The table lists the surface energy and density of states near the Fermi level of 12 films with (110) faces, calculated with LDA in Quantum ESPRESSO.

```
crystal         crystal structure   film  surface energy (J/m²)  DOS within 0.2 eV of the Fermi level (states/eV per atom)
SrMgScCd(110)                P4mm  7.8 Å                  0.820                                                       1.24
MnS(110)                rock salt  6.8 Å                  0.975                                                       0.89
LaMgSi(110)                I4_1md  6.1 Å                  1.075                                                       0.86
LaSe(110)               rock salt  8.5 Å                  1.108                                                       0.64
HfTiN2(110)                P4/mmm  8.7 Å                  1.794                                                       0.45
MnRh(110)               CsCl type  4.2 Å                  2.441                                                       1.35
AlCo(110)               CsCl type  5.9 Å                  2.579                                                       0.82
TiMo(110)                    C2/m  6.9 Å                  2.782                                                       1.19
Fe2CoNiB2(110)               Fmm2  3.5 Å                  3.052                                                       0.90
Mo(110)                       bcc  8.8 Å                  3.296                                                       0.94
MnIr(110)                  P4/mmm  3.7 Å                  3.603                                                       1.46
HfC(110)                rock salt  6.5 Å                  3.989                                                       0.27
```

- The density of states near the Fermi level ranges from 0.27 states/eV per atom for HfC(110) to 1.46 states/eV per atom for MnIr(110).
- No clear link between the surface energy and the density of states near the Fermi level appears in these data.
- The 3 crystals that contain manganese have a mean density of states near the Fermi level of 1.23 states/eV per atom. The others average 0.81 states/eV per atom.